Results for crystals of space group P-42_1m: maximum atomic spin moment, lattice parameter a, formation energy and band gap on the k-point mesh

For this table we calculated the maximum atomic spin moment, lattice parameter a, formation energy and band gap on the k-point mesh of 10 crystals of space group P-42_1m, using PBE+U as implemented in VASP. A gap below 0.1 eV counts as zero. These calculations cover properties, not whether a crystal can be made, and some of the crystals listed are purely hypothetical.

```json
[
  {"crystal": "Ca2MnSi2O7", "max. spin moment of an atom (μB)": 4.59, "a (Å)": 8.016, "formation energy (eV/atom)": -3.187, "gap on the k-point mesh (eV)": 3.5},
  {"crystal": "Ba2CoSi2O7", "max. spin moment of an atom (μB)": 2.72, "a (Å)": 8.294, "formation energy (eV/atom)": -3.087, "gap on the k-point mesh (eV)": 3.4},
  {"crystal": "Ca2MnGe2O7", "max. spin moment of an atom (μB)": 4.58, "a (Å)": 8.180, "formation energy (eV/atom)": -2.585, "gap on the k-point mesh (eV)": 2.3},
  {"crystal": "Sr2CoGe2O7", "max. spin moment of an atom (μB)": 2.69, "a (Å)": 8.262, "formation energy (eV/atom)": -2.516, "gap on the k-point mesh (eV)": 2.2},
  {"crystal": "CoGe2Pb2O7", "max. spin moment of an atom (μB)": 2.70, "a (Å)": 8.333, "formation energy (eV/atom)": -1.822, "gap on the k-point mesh (eV)": 2.0},
  {"crystal": "V2Ag2HgO7", "max. spin moment of an atom (μB)": 0.00, "a (Å)": 8.874, "formation energy (eV/atom)": -1.479, "gap on the k-point mesh (eV)": 1.3},
  {"crystal": "Sr2MnSn2O7", "max. spin moment of an atom (μB)": 4.55, "a (Å)": 8.630, "formation energy (eV/atom)": -2.375, "gap on the k-point mesh (eV)": 1.0},
  {"crystal": "Ca2MnSn2O7", "max. spin moment of an atom (μB)": 4.56, "a (Å)": 8.691, "formation energy (eV/atom)": -2.335, "gap on the k-point mesh (eV)": 0.9},
  {"crystal": "Ca2Cr2BO7", "max. spin moment of an atom (μB)": 2.57, "a (Å)": 7.498, "formation energy (eV/atom)": -2.618, "gap on the k-point mesh (eV)": 0.7},
  {"crystal": "MnCr2Ag2O7", "max. spin moment of an atom (μB)": 4.50, "a (Å)": 8.468, "formation energy (eV/atom)": -1.351, "gap on the k-point mesh (eV)": 0.3}
]
```

As a rule of thumb for this set, the higher the formation energy, the larger the lattice parameter a, with some exceptions. One exception is Ca2MnGe2O7. Its formation energy is higher than that of Ba2CoSi2O7 (-2.585 eV/atom against -3.087 eV/atom), yet its lattice parameter a is smaller (8.180 Å against 8.294 Å).